## A table of crystals that contain sulfur with minimum optical phonon frequency and density of states near the Fermi level

The minimum optical phonon frequency and density of states near the Fermi level below are computed values. We got them with PBEsol in the unnamed plane-wave code, for 12 crystals that contain sulfur.

<table>
<tr><th>crystal</th><th>min. optical phonon at Γ (cm⁻¹)</th><th>DOS within 0.2 eV of the Fermi level (states/eV per atom)</th></tr>
<tr><td>Au3PS4 (I-42m)</td><td>-35.39</td><td>0.073</td></tr>
<tr><td>Cu2ZnSnS4 (P-42m)</td><td>68.71</td><td>0.081</td></tr>
<tr><td>Cu2HgSnTeSeS2 (Cm)</td><td>35.19</td><td>0.082</td></tr>
<tr><td>Mg2ZnHgS4 (P4mm)</td><td>-54.82</td><td>0.085</td></tr>
<tr><td>Hg2TeS (R3m)</td><td>18.77</td><td>0.086</td></tr>
<tr><td>Sb4TeSO4 (Cmmm)</td><td>-92.67</td><td>0.093</td></tr>
<tr><td>TiS2 (rutile)</td><td>54.28</td><td>0.137</td></tr>
<tr><td>InBiS2 (P-6m2)</td><td>-48.93</td><td>0.224</td></tr>
<tr><td>TaSbS2 (P-6m2)</td><td>43.84</td><td>0.297</td></tr>
<tr><td>Y2NiSiS6 (P4/mmm)</td><td>-159.76</td><td>0.364</td></tr>
<tr><td>SrPdS2O (Cmcm)</td><td>-97.09</td><td>0.482</td></tr>
<tr><td>NbS (NiAs type)</td><td>154.69</td><td>0.664</td></tr>
</table>

- Sort by the minimum optical phonon frequency and look at the density of states near the Fermi level. It jumps around. No clear relation.
- Which crystal has the highest density of states near the Fermi level? That's NbS, at 0.664 states/eV per atom. The lowest belongs to Au3PS4, at 0.073 states/eV per atom.
- Split the table. The 3 crystals that contain mercury have a mean density of states near the Fermi level of 0.084 states/eV per atom. The others have 0.268 states/eV per atom.

Let's read the phonon table. Any frequency below zero is an imaginary frequency. When one shows up, this form of the structure is not stable.